Calculated density and elastic constant C44 of crystals that contain copper

The table below lists the density and elastic constant C44 of 9 crystals that contain copper, all of which were calculated with PBEsol in VASP.

| crystal | structure | density (g/cm³) | C44 (GPa) |
|---|---|---|---|
| Cu2TeS | I-42d | 5.88 | 14 |
| NbCu3Te4 | I-42m | 6.29 | 8 |
| Al2CuAg | P-6m2 | 6.34 | 38 |
| NiCuSi | half-Heusler | 6.44 | 20 |
| CaCu5 | P6/mmm | 6.81 | 51 |
| SrCu5 | P6/mmm | 7.29 | 45 |
| Ni2CuSi | Heusler | 8.10 | 112 |
| CuAg2Sn | I-4m2 | 9.83 | 38 |
| AlCuIr | P3m1 | 11.65 | 62 |

The density ranges from 5.88 g/cm³ for Cu2TeS, which has the lowest density, up to 11.65 g/cm³ for AlCuIr, which has the highest density. In most cases, the crystals with a higher density are also the ones whose elastic constant C44 is higher, so the two properties tend to rise together. One exception can be seen when comparing CuAg2Sn with CaCu5. Although CuAg2Sn has the higher density (9.83 g/cm³ against 6.81 g/cm³), its elastic constant C44 of 38 GPa is lower than that of CaCu5, which is 51 GPa.